## Calculated maximum atomic spin moment and band gap on the k-point mesh of crystals of space group Cccm that contain oxygen

This table holds calculated maximum atomic spin moment and band gap on the k-point mesh for 11 crystals of space group Cccm that contain oxygen, obtained with r2SCAN in VASP. The geometries used here came from an earlier relaxation with PBE+U. Gaps under 0.1 eV are given as zero. The mean atomic mass was derived from the formula rather than computed.

\begin{tabular}{lrrr}
\hline
crystal & max. spin moment of an atom (μB) & gap on the k-point mesh (eV) & mean atomic mass (u) \\
\hline
KNaMnO2 & 4.3 & 1.4 & 29.80 \\
KNaNiO2 & 1.6 & 0.8 & 30.56 \\
RbNiAgO2 & 1.5 & 0.0 & 56.81 \\
RbK3Ni2O4 & 1.5 & 0.3 & 38.41 \\
RbLiNiO2 & 1.5 & 1.3 & 36.62 \\
CsNaMnO2 & 4.3 & 1.8 & 48.57 \\
KFeAgO2 & 3.8 & 0.0 & 46.96 \\
CsTlCoO2 & 2.5 & 0.0 & 85.64 \\
RbTlNiO2 & 1.6 & 0.0 & 76.11 \\
BaFeBO4 & 3.9 & 2.5 & 38.28 \\
RbCoAgO2 & 2.5 & 0.0 & 56.85 \\
\hline
\end{tabular}

RbK3Ni2O4 (38.41 u) and BaFeBO4 (38.28 u) were close in mean atomic mass but far apart in band gap on the k-point mesh, at 0.3 eV and 2.5 eV. A higher mean atomic mass tended to go with a smaller band gap on the k-point mesh. One exception was CsNaMnO2: its mean atomic mass was higher than that of KNaNiO2 (48.57 u against 30.56 u), yet its band gap on the k-point mesh was larger (1.8 eV against 0.8 eV). BaFeBO4 and KNaMnO2 likewise departed from the tendency. With 38.28 u, BaFeBO4 had a higher mean atomic mass than KNaMnO2, which had 29.80 u, but the band gap on the k-point mesh of BaFeBO4 (2.5 eV) was larger than that of KNaMnO2 (1.4 eV). Averaged over the 3 crystals that contain silver, the band gap on the k-point mesh was 0.0 eV, compared with 1.0 eV for the others.